**Results of a calculation of densities of states near the Fermi level for crystals that contain carbon**

We calculated the densities of states near the Fermi level of 7 crystals that contain carbon with WC as implemented in GPAW 26.7.0, and the table that follows reports the values obtained. The geometries entering the calculations had been obtained earlier by relaxation with LDA. The mean atomic mass in the table is not a result of the calculations but follows directly from the chemical formula.

| crystal | structure | DOS within 0.2 eV of the Fermi level (states/eV per atom) | mean atomic mass (u) |
|---|---|---|---|
| GeSn2C | R3m | 0.18 | 80.52 |
| TaNbC2 | P4/mmm | 0.33 | 74.47 |
| TiMo3C4 | P3m1 | 0.48 | 47.97 |
| SnC | R-3m | 0.14 | 65.36 |
| TiTa3C4 | P3m1 | 0.50 | 79.85 |
| Zr3HfC2N2 | Cm | 0.25 | 63.02 |
| LuNi2B2C | I4/mmm | 0.48 | 54.33 |

The calculated density of states near the Fermi level reaches its largest value for TiTa3C4, namely 0.50 states/eV per atom, and its smallest for SnC, namely 0.14 states/eV per atom. Sorting the crystals by mean atomic mass does not bring their density of states near the Fermi level into any recognizable order. For GeSn2C the mean atomic mass is 80.52 u and for TiTa3C4 it is 79.85 u, so the two hardly differ, yet the density of states near the Fermi level amounts to 0.18 states/eV per atom in the first case and 0.50 states/eV per atom in the second.